Nitrogen-doped crystals that contain sulfur, with computed maximum gap near the Fermi level, change in volume per atom and distance to the site's neighbours

Calculations with PBE+D3(BJ) in VASP were carried out for 9 nitrogen-doped crystals that contain sulfur, and the resulting maximum gap near the Fermi level, change in volume per atom and distance to the site's neighbours are tabulated below.

```
crystal,crystal structure,defect,max. gap near the Fermi level (eV),change in volume (%),mean distance to neighbours (Å)
PtSn2S6,P-3m1,"N-doped, cell of 36 atoms",0.39,-1.40,2.138
ZrHfSe2S2,P3m1,"N-doped, cell of 24 atoms",0.27,-1.64,2.067
HfSeS,P3m1,"N-doped, cell of 27 atoms",0.56,-1.67,2.044
BiSbTe2S,R3m,"N-doped, cell of 35 atoms",0.23,-1.70,2.777
SnS2,P6_3mc,"N-doped, cell of 24 atoms",0.39,-1.80,2.216
HfS2,CdI2 type,"N-doped, −1% biaxial strain in the (0001) plane, cell of 27 atoms",0.98,-1.82,2.041
SnSeS,P3m1,"N-doped, cell of 24 atoms",0.29,-2.69,2.218
HfSnS4,P-3m1,"N-doped, cell of 24 atoms",0.94,-3.08,2.061
Ga4Se3S,P3m1,"N-doped, cell of 32 atoms",0.67,-3.20,1.962
```

On the whole, a larger maximum gap near the Fermi level is accompanied by a smaller distance to the site's neighbours, though some exceptions occur. The trend does not hold for N-doped SnS2 and N-doped ZrHfSe2S2: although N-doped SnS2 has the larger maximum gap near the Fermi level of the two (0.39 eV against 0.27 eV), its distance to the site's neighbours of 2.216 Å is larger than the 2.067 Å of N-doped ZrHfSe2S2. If the crystals that contain hafnium are taken separately, 4 in number, their mean maximum gap near the Fermi level is found to be 0.69 eV, compared with 0.39 eV for the remainder.